Below are the surface energy and density of states near the Fermi level of 14 films with (100) faces. Every value was computed with r2SCAN+rVV10 using the unnamed plane-wave code.

| crystal | crystal structure | film | surface energy (J/m²) | DOS within 0.2 eV of the Fermi level (states/eV per atom) |
|---|---|---|---|---|
| V8N(100) | P4_2/mnm | 4.3 Å | 3.23 | 1.50 |
| Si2Pb3C(100) | I-4m2 | 4.1 Å | 0.70 | 0.17 |
| IrO2(100) | rutile | 11.3 Å | 2.70 | 0.70 |
| Hf2TaSi2(100) | P4/mbm | 16.9 Å | 3.06 | 0.55 |
| ThRu2Ge2(100) | I4/mmm | 8.5 Å | 2.21 | 0.65 |
| Ba2CuO3(100) | Immm | 7.5 Å | 1.20 | 0.24 |
| ThCoSi3(100) | I4mm | 12.4 Å | 1.64 | 0.37 |
| GaNi7P2(100) | I4/mmm | 5.4 Å | 2.15 | 0.57 |
| NiGe(100) | Pnma | 8.0 Å | 2.22 | 0.55 |
| NiSi(100) | Pmmn | 4.4 Å | 1.86 | 0.32 |
| TiSi(100) | Pnma | 9.8 Å | 2.70 | 0.50 |
| ZrTi5N6(100) | C2/m | 12.8 Å | 2.05 | 0.43 |
| CoAuSi2(100) | Pmn2_1 | 5.2 Å | 1.68 | 0.45 |
| YRh2Ge2(100) | I4/mmm | 4.1 Å | 1.89 | 0.74 |

The density of states near the Fermi level is highest for V8N(100) and lowest for Si2Pb3C(100), at 1.50 states/eV per atom and 0.17 states/eV per atom respectively. On the whole, crystals with a higher density of states near the Fermi level also have a higher surface energy, though the trend is not strict. One exception is YRh2Ge2(100) against TiSi(100): YRh2Ge2(100) has the higher density of states near the Fermi level (0.74 states/eV per atom against 0.50 states/eV per atom), yet its surface energy is lower, at 1.89 J/m² compared with 2.70 J/m². Averaged over the 6 entries that contain silicon, the density of states near the Fermi level comes to 0.39 states/eV per atom, against 0.67 states/eV per atom for the remaining crystals.